Using VASP 6.6.1 with PBEsol, volume per atom and c-axis thermal expansion coefficient at 300 K were calculated for 9 crystals that contain platinum. The table gives the results. Unlike the other columns, the mean atomic mass needs no calculation, only the formula.

```
crystal            volume per atom (Å³)  c-axis thermal expansion coefficient at 300 K (×10⁻⁶/K)  mean atomic mass (u)
K2PtCl4 (P4/mmm)                  28.52                                                    69.75                    59
K2PtC2 (P-3m1)                    23.44                                                    -7.24                    59
Al3Pt (P-6m2)                     15.63                                                    11.29                    69
Rb2PtC2 (P-3m1)                   25.73                                                    -6.87                    78
Al2CuPt (P-6m2)                   14.21                                                     4.07                    78
MgPt (WC type)                    15.81                                                     2.70                   110
CuPtSb2 (P-3m1)                   19.84                                                     7.06                   126
PtRu2 (CdI2 type)                 13.93                                                     5.53                   132
CdPt (WC type)                    16.78                                                     8.51                   154
```

For these entries, mean atomic mass and c-axis thermal expansion coefficient at 300 K appear unrelated. The c-axis thermal expansion coefficient at 300 K ranges from -7.24 ×10⁻⁶/K for K2PtC2 to 69.75 ×10⁻⁶/K for K2PtCl4.